## Computed electron affinity, band gap and ionisation energy for films that contain phosphorus

Using PBE in GPAW 26.7.0, we calculated the electron affinity, band gap and ionisation energy of 13 films that contain phosphorus, and the results are listed below. Before these calculations, the crystal structures were relaxed with LDA.

| crystal | crystal structure | film | electron affinity (eV) | band gap (eV) | ionisation energy (eV) |
|---|---|---|---|---|---|
| In3SbP2(110) | – | 12 Å, Sb at the surface | 3.8 | 0.417 | 4.202 |
| ZnSnP2(110) | I-42d | 7.9 Å | 4.4 | 0.672 | 5.095 |
| Ga4BiSbP2(11-20) | – | 8 Å, Bi at the surface | 3.7 | 0.834 | 4.575 |
| AlInAsP(11-20) | R3m | 10.1 Å | 4.2 | 0.878 | 5.071 |
| InCuPI(11-20) | R3m | 18.6 Å | 4.0 | 0.894 | 4.859 |
| GaIn2AsP2(010) | Imm2 | 12.2 Å | 3.9 | 1.050 | 4.953 |
| Ga3AsP2(11-20) | P3m1 | 7.7 Å | 4.1 | 1.104 | 5.209 |
| InP(110) | – | 12 Å, P at the surface | 4.0 | 1.195 | 5.160 |
| Al2Ga3P5(010) | Cm | 7.7 Å | 4.3 | 1.271 | 5.533 |
| GaP(10-10) | wurtzite | 9.9 Å | 3.8 | 1.424 | 5.212 |
| Si15P2N18(0001) | – | 7 Å, P at the surface | 4.3 | 1.479 | 5.796 |
| GaBP2(11-20) | R3m | 3.5 Å | 3.9 | 1.594 | 5.473 |
| In3AsP2(11-20) | P3m1 | 4.2 Å | 3.4 | 1.734 | 5.158 |

For ionisation energy, the extremes are Si15P2N18(0001) (5.796 eV), with the highest value, and In3SbP2(110) (4.202 eV), with the lowest value. Crystals with a larger band gap tend to have a higher ionisation energy as well, though there are exceptions. Counterexample: In3AsP2(11-20), band gap 1.734 eV, ionisation energy 5.158 eV, against Al2Ga3P5(010), band gap 1.271 eV, ionisation energy 5.533 eV. The band gap is larger for In3AsP2(11-20), the ionisation energy lower. Of the crystals listed, 6 contain indium. Their mean ionisation energy is 4.901 eV, while the others have a mean of 5.270 eV.